Table of mean nearest-neighbour distance and band gap for crystals that contain oxygen

All values in the table below are results of calculations with PBEsol in VASP 6.6.1. They give the mean nearest-neighbour distance and band gap of 11 crystals that contain oxygen.

\begin{tabular}{lrrr}
\hline
crystal & structure & mean nearest-neighbour distance (Å) & band gap (eV) \\
\hline
LaAlO3 & R3 & 2.0269 & 4.0 \\
NaLi3V4O12 & C2 & 1.7622 & 3.0 \\
Pb2OF2 & P4\_2/nmc & 2.3521 & 2.7 \\
Zr2TlSbO6 & Amm2 & 2.0915 & 2.6 \\
SrSnO2 & P2\_1/m & 2.1482 & 1.7 \\
ZnCdGePbO6 & R3 & 1.9886 & 0.5 \\
Cu2PbO2 & C2/c & 1.9301 & 0.5 \\
BaSrLa2Cu2B2O10 & P4 & 1.8400 & 0.0 \\
AlFe4GeO8 & F-43m & 1.8616 & 0.0 \\
RuPbTeO3 & Amm2 & 2.1311 & 0.0 \\
VBiO3 & R3m & 1.9995 & 0.0 \\
\hline
\end{tabular}

The band gap gives no reliable indication of the mean nearest-neighbour distance in this set. With respect to the mean nearest-neighbour distance, the extremes are Pb2OF2 at 2.3521 Å and NaLi3V4O12 at 1.7622 Å.